What follows are the calculated lattice parameters a of 6 crystals with the rock-salt structure. The method was r2SCAN+rVV10, and the program was the unnamed code. Unlike the other columns, the mean atomic mass is not a calculated value. It is read off the formula.

| crystal | a (Å) | mean atomic mass (u) |
|---|---|---|
| VN | 4.092 | 32.5 |
| ZrN | 4.577 | 52.6 |
| BeS | 4.625 | 20.5 |
| TmN | 4.777 | 91.5 |
| NdN | 5.093 | 79.1 |
| LaSe | 6.081 | 108.9 |

The lattice parameter a is largest for LaSe (6.081 Å) and smallest for VN (4.092 Å). Crystals with a higher mean atomic mass tend to have a larger lattice parameter a as well. Compare VN with BeS. The mean atomic mass is 32.5 u for VN and 20.5 u for BeS. The lattice parameter a is 4.092 Å for VN and 4.625 Å for BeS. So VN has the higher mean atomic mass but the smaller lattice parameter a.